We calculated the gap between filled and empty levels and defect formation energy of 10 sulfur vacancies with PBE, using Quantum ESPRESSO 7.5, and collected the results in the table below.

| crystal | crystal structure | defect | gap between filled and empty levels (eV) | defect formation energy (eV) |
|---|---|---|---|---|
| SiS2 | I-42d | S vacancy, cell of 23 atoms | 2.63 | 1.238 |
| MgHgS2 | P3m1 | S vacancy (next to 3 Hg and 1 Mg), cell of 35 atoms | 1.28 | 1.406 |
| MgCd5Te3S3 | Pm | S vacancy (next to 4 Cd), cell of 23 atoms | 1.00 | 2.682 |
| Zn2Cd3SeS4 | R3m | S vacancy (site 2 of 4), cell of 29 atoms | 0.99 | 2.894 |
| Zr2HfGeS8 | P-42m | S vacancy (3-fold site), cell of 23 atoms | 0.91 | 1.365 |
| Cd4HgS5 | R3m | S vacancy (site 3 of 5), cell of 29 atoms | 0.61 | 1.973 |
| Li5CuSO2 | P4/mmm | S vacancy, cell of 35 atoms | 0.26 | 4.646 |
| Cd3CoS4 | Amm2 | S vacancy (next to 2 Cd and 2 Co), cell of 31 atoms | 0.00 | 2.671 |
| Sr2SeS | P4/nmm | S vacancy (site 1 of 2), cell of 31 atoms | 0.00 | 4.739 |
| Li2Be2GeS | P4mm | S vacancy, cell of 23 atoms | 0.00 | 3.111 |

Across the table, the gap between filled and empty levels mostly decreased where the defect formation energy increased. The comparison of the S vacancy in MgCd5Te3S3 with the S vacancy in Zr2HfGeS8 ran counter to this: a defect formation energy of 2.682 eV against 1.365 eV came with a gap between filled and empty levels of 1.00 eV against 0.91 eV, so the gap between filled and empty levels of the S vacancy in MgCd5Te3S3 was larger. Among these crystals, the defect formation energy was highest for the S vacancy in Sr2SeS, with 4.739 eV, and lowest for the S vacancy in SiS2, with 1.238 eV.